The table below gives calculated values of the static permittivity, maximum zone-centre phonon frequency without LO shift and refractive index for 8 crystals of space group C2/m that contain oxygen. All calculations used PBEsol as implemented in the unnamed plane-wave code.

```
crystal    static relative permittivity  max. phonon at Γ, no LO shift (cm⁻¹)  long-wavelength refractive index
NbGaO4                               16                                   904                               2.1
LuNbO4                               39                                   847                               2.1
Sr2Nb2O7                             12                                   852                               1.9
CaV2O6                               11                                   993                               2.0
Sc2O3                                20                                   665                               2.2
Ba2LaNbO6                            50                                   752                               2.2
MgAs2O6                              19                                   938                               1.9
Ba2Cu2O3                             11                                   769                               2.2
```

At 993 cm⁻¹, the maximum zone-centre phonon frequency without LO shift of CaV2O6 is the highest in the table. That of Sc2O3, 665 cm⁻¹, is the lowest. A higher refractive index mostly goes together with a lower maximum zone-centre phonon frequency without LO shift. One departure from this trend involves CaV2O6 and Sr2Nb2O7: although the refractive index of CaV2O6 is higher (2.0 versus 1.9), its maximum zone-centre phonon frequency without LO shift, 993 cm⁻¹, is higher than that of Sr2Nb2O7, 852 cm⁻¹.